### The density of states near the Fermi level and work function of films that contain magnesium from calculation

The following table reports calculated values of the density of states near the Fermi level and work function for 6 films that contain magnesium, obtained at the LDA level in CP2K. The crystal structures used here had previously been relaxed with r2SCAN.

| crystal | crystal structure | film | DOS within 0.2 eV of the Fermi level (states/eV per atom) | work function (eV) |
|---|---|---|---|---|
| MgSc2Ga2(100) | P4/mbm | 10.8 Å | 0.93 | 3.69 |
| MgSc2N(10-10) | P6_3/mmc | 8.3 Å | 0.95 | 3.15 |
| MgAg3(111) | Cu3Au type | 7.1 Å | 0.46 | 4.56 |
| MgGa3Ni4(10-10) | R-3m | 5.9 Å | 0.60 | 4.34 |
| MgAlB4(100) | Immm | 6.1 Å | 0.28 | 4.88 |
| MgZn2(001) | C2/c | 7.2 Å | 0.30 | 3.97 |

MgSc2N(10-10) has the smallest work function in the table, 3.15 eV, whereas that of MgAlB4(100), 4.88 eV, is the largest. On the whole, the density of states near the Fermi level and the work function move in opposite directions: where the density of states near the Fermi level is higher, the work function is usually smaller. A counterexample is provided by MgAg3(111), whose density of states near the Fermi level is higher than that of MgZn2(001) (0.46 states/eV per atom against 0.30 states/eV per atom) while its work function is larger (4.56 eV against 3.97 eV).